### Distance to the site's neighbours and change in volume per atom across point defects in crystals that contain mercury

Below are distance to the site's neighbours and change in volume per atom of 6 point defects in crystals that contain mercury. The values come from rVV10 calculations run in the unnamed code.

| crystal | crystal structure | defect | mean distance to neighbours (Å) | change in volume (%) |
|---|---|---|---|---|
| HgCN2 | P2_1/c | Ge-doped, cell of 32 atoms | 1.9774 | 5.4 |
| HgO | Pnma | N-doped, cell of 32 atoms | 2.0817 | 0.3 |
| MgZn2Hg3O6 | P3m1 | Mn-doped, cell of 36 atoms | 1.9302 | 0.1 |
| Hg3Bi2S2Cl8 | C2/m | 16.7% Pb | 2.8865 | -0.1 |
| HgSnTeSe | Pm | Ga-doped, −1.6% biaxial strain in the (100) plane, cell of 32 atoms | 2.9926 | -0.8 |
| HgSe | P3_221 | Mo-doped, cell of 24 atoms | 2.6009 | -2.8 |

The table shows distance to the site's neighbours falling as change in volume per atom rises. Crystals with a larger change in volume per atom mostly have a smaller distance to the site's neighbours. Compare Ge-doped HgCN2 and Mn-doped MgZn2Hg3O6: change in volume per atom is 5.4 % and 0.1 %, distance to the site's neighbours is 1.9774 Å and 1.9302 Å. So Ge-doped HgCN2 has the larger change in volume per atom but the larger distance to the site's neighbours. The largest distance to the site's neighbours in the table belongs to Ga-doped HgSnTeSe (2.9926 Å), the smallest to Mn-doped MgZn2Hg3O6 (1.9302 Å).